# Calculated mean nearest-neighbour distance and density of states near the Fermi level of crystals of space group Amm2

What follows is a set of 8 crystals of space group Amm2, with the mean nearest-neighbour distance and density of states near the Fermi level of each worked out by calculation with PBE in VASP 6.6.1.

```
crystal	mean nearest-neighbour distance (Å)	DOS within 0.2 eV of the Fermi level (states/eV per atom)
TaVN2	2.12	0.11
CaVSeO2	2.13	0.29
Ga3Pt3BC	2.20	0.44
Co2Pt4Ge3	2.44	0.66
MnCoB2	1.97	0.71
TaW	2.76	0.73
La2Ga4FeNi	2.66	0.73
Ti2Co3Mo3	2.54	1.37
```

As a loose trend, the mean nearest-neighbour distance is larger in those crystals whose density of states near the Fermi level is higher. One pair that breaks the pattern is MnCoB2 and CaVSeO2. Although MnCoB2 has a higher density of states near the Fermi level (0.71 states/eV per atom, compared with 0.29 states/eV per atom for CaVSeO2), its mean nearest-neighbour distance is smaller (1.97 Å, compared with 2.13 Å).